For 11 films that contain oxygen, the electron affinity and band gap shown below come from calculations with PBE, run in VASP. Before these calculations, the crystal structures had been relaxed with r2SCAN.

| crystal | crystal structure | film | electron affinity (eV) | band gap (eV) |
|---|---|---|---|---|
| ZrHfO4(001) | P-42_1m | 6.4 Å | 2.29 | 3.990 |
| Y2Si2O7(010) | P2_1/c | 5.4 Å | 2.37 | 3.724 |
| ScAlO3(11-20) | R3c | 5.1 Å | 2.83 | 3.562 |
| Sc2O3(0001) | P-3m1 | 11.1 Å | 3.10 | 3.844 |
| Nb2O5(010) | Pmmn | 6.4 Å | 3.87 | 1.925 |
| NaNO2(010) | Imm2 | 10.8 Å | 4.33 | 1.961 |
| SiO2(0001) | P3_221 | 5.5 Å | 4.62 | 3.608 |
| LuVO4(001) | I4_1/a | 11.0 Å | 4.83 | 2.541 |
| TiO2(110) | P4_2/mnm | 9.7 Å | 5.91 | 1.420 |
| GeO2(110) | rutile | 15.6 Å | 6.11 | 1.656 |
| MgSb2O6(100) | P4_2/mnm | 4.7 Å | 6.14 | 1.896 |

By and large, the larger the band gap, the smaller the electron affinity. The tendency has exceptions, among them SiO2(0001) and Nb2O5(010). Although the band gap of SiO2(0001) is larger, at 3.608 eV against 1.925 eV, its electron affinity is larger: 4.62 eV against 3.87 eV. ZrHfO4(001) tops the list for band gap with 3.990 eV, while TiO2(110) comes last with 1.420 eV.